Calculations with LDA, performed in GPAW, provide the bulk modulus and band gap of the 7 crystals of space group P3m1 tabulated below. The mean atomic mass in the table is not a calculated result but follows directly from the chemical formula. Band gaps calculated with LDA are usually smaller than measured ones.

| crystal | mean atomic mass (u) | bulk modulus (GPa) | band gap (eV) |
|---|---|---|---|
| ScAlInN3 | 38.1 | 228.83 | 1.62 |
| Al2InP3 | 43.6 | 81.57 | 1.13 |
| AlGaInAs3 | 72.7 | 70.03 | 0.21 |
| GaInAs2 | 83.6 | 66.32 | 0.00 |
| Hg3SeS2 | 124.1 | 63.15 | 0.00 |
| Hg3TeS2 | 132.2 | 57.50 | 0.00 |
| Ga2TeSe | 86.5 | 30.75 | 0.27 |

The data suggest an inverse link between mean atomic mass and band gap, in the sense that a smaller band gap is mostly found together with a higher mean atomic mass. Against this tendency, Ga2TeSe has a higher mean atomic mass than AlGaInAs3 (86.5 u and 72.7 u) but a larger band gap (0.27 eV and 0.21 eV). A comparison of group means shows that the 3 crystals that contain aluminium average 0.99 eV in band gap, and the others 0.07 eV.